## Selected crystals of space group R3c that contain oxygen: calculated mean nearest-neighbour distance and lattice parameter c

This table contains calculated mean nearest-neighbour distance and lattice parameter c for 12 crystals of space group R3c that contain oxygen. Method: MACE-MPA-0. Code: MACE. The mean atomic mass is fixed by the formula and does not depend on the calculations.

| crystal | mean nearest-neighbour distance (Å) | c (Å) | mean atomic mass (u) |
|---|---|---|---|
| MgSnO3 | 2.0555 | 14.204 | 38.20 |
| GaBiO3 | 2.0303 | 13.981 | 65.34 |
| MgZrO3 | 2.0613 | 14.422 | 32.71 |
| Ag3PO3 | 1.9385 | 10.027 | 57.51 |
| NaBiO3 | 2.1621 | 14.447 | 55.99 |
| Ag3PO4 | 1.8174 | 10.843 | 52.32 |
| ScTiO3 | 2.0262 | 14.285 | 28.16 |
| CrInO3 | 2.0439 | 14.028 | 42.96 |
| HfCoO3 | 2.0617 | 14.613 | 57.08 |
| ZnSiO3 | 1.8397 | 12.537 | 28.29 |
| NiSbO3 | 2.0854 | 14.485 | 45.69 |
| TiFeO3 | 1.9195 | 14.084 | 30.34 |

The table shows a broad positive relation between mean nearest-neighbour distance and lattice parameter c: a larger mean nearest-neighbour distance usually accompanies a larger lattice parameter c. The trend does not hold for GaBiO3 relative to TiFeO3: mean nearest-neighbour distance 2.0303 Å against 1.9195 Å, lattice parameter c 13.981 Å against 14.084 Å. The crystal with the larger mean nearest-neighbour distance thus has the smaller lattice parameter c. A further exception is Ag3PO3. Its mean nearest-neighbour distance of 1.9385 Å is larger than the 1.8397 Å of ZnSiO3, yet its lattice parameter c of 10.027 Å is smaller than the 12.537 Å of ZnSiO3. Of the crystals listed, NaBiO3 has the largest mean nearest-neighbour distance (2.1621 Å) and Ag3PO4 the smallest (1.8174 Å).